Each row of the table is one of 20 crystals that contain magnesium, and the columns give its shear modulus, transverse speed of sound, mean nearest-neighbour distance and Poisson's ratio. The numbers were calculated in SIESTA with PBEsol+D3(BJ).

| crystal | structure | shear modulus (GPa) | transverse speed of sound (km/s) | mean nearest-neighbour distance (Å) | Poisson's ratio |
|---|---|---|---|---|---|
| MgCdS2 | P-4m2 | 16 | 2.135 | 2.46 | 0.380 |
| Mg2HgTe2Se | I-4m2 | 11 | 1.449 | 2.69 | 0.384 |
| SrMgO2 | P4/mmm | 80 | 4.282 | 2.38 | 0.222 |
| MgCdSe2 | P-4m2 | 14 | 1.734 | 2.58 | 0.382 |
| Sr3MgO4 | Pm-3m | 72 | 3.864 | 2.48 | 0.228 |
| MgCd3Se2S2 | R3m | 15 | 1.755 | 2.53 | 0.387 |
| Mg4CdSe3S2 | I-4m2 | 15 | 2.084 | 2.51 | 0.375 |
| Ca2MgO3 | P-3m1 | 91 | 5.079 | 2.26 | 0.219 |
| MgHg3Se2S2 | R3m | 10 | 1.216 | 2.55 | 0.421 |
| MgS | rock salt | 61 | 4.726 | 2.57 | 0.203 |
| SrMg3O4 | Pm-3m | 93 | 4.845 | 2.27 | 0.202 |
| MgZnGe2As4 | I-4 | 30 | 2.525 | 2.45 | 0.308 |
| Mg3CdS4 | P-43m | 16 | 2.357 | 2.45 | 0.379 |
| MgSe | rock salt | 51 | 3.436 | 2.71 | 0.213 |
| MgZnIn4S8 | F-43m | 25 | 2.367 | 2.46 | 0.355 |
| MgSe | zinc blende | 15 | 2.115 | 2.56 | 0.368 |
| MgCd3S4 | P-43m | 15 | 1.865 | 2.47 | 0.390 |
| MgCdTe2 | P-4m2 | 11 | 1.476 | 2.77 | 0.379 |
| MgCd4Se5 | I-4m2 | 14 | 1.632 | 2.61 | 0.384 |
| MgO | rock salt | 143 | 6.296 | 2.10 | 0.166 |

As a rule, the shear modulus is higher where the transverse speed of sound is higher. This is a tendency, not a strict law. Compare Ca2MgO3 with SrMg3O4. Although Ca2MgO3 has the higher transverse speed of sound (5.079 km/s, against 4.845 km/s), its shear modulus of 91 GPa is lower than the 93 GPa of SrMg3O4. Of the crystals in the table, 5 contain oxygen. Their shear modulus averages 96 GPa, while the other crystals average 21 GPa. MgO has the highest shear modulus in the table, at 143 GPa. The lowest shear modulus belongs to MgHg3Se2S2, at 10 GPa. Down one group of the periodic table, with everything else unchanged, the shear modulus falls step by step: MgO 143 GPa, MgS 61 GPa, MgSe (rock salt) 51 GPa.